Crystals that contain scandium compared by elastic constant C33 and band gap

The table lists the elastic constant C33 and band gap of 9 crystals that contain scandium, calculated with r2SCAN in the unnamed plane-wave code.

```
crystal	structure	C33 (GPa)	band gap (eV)
ScSbO4	I-4	22	4.361
CsScMo2O8	P-3m1	26	4.127
BaScBO3F2	P-62c	97	5.607
ScAgS2	P3m1	124	1.828
ScFeBi2O6	R3	135	1.960
LaSc2AlO6	R3	256	4.784
ScGa2InO6	R3	307	3.558
LaSc2N3	P-3m1	379	0.181
ScTiN2	P4/mmm	511	0.000
```

Broadly, band gap and elastic constant C33 run opposite, so a larger band gap usually means a lower elastic constant C33. BaScBO3F2 goes against this: its band gap is larger than that of ScSbO4 (5.607 eV against 4.361 eV), yet its elastic constant C33 is higher (97 GPa against 22 GPa). Mean elastic constant C33: 140 GPa for the 6 crystals that contain oxygen, 338 GPa for the rest.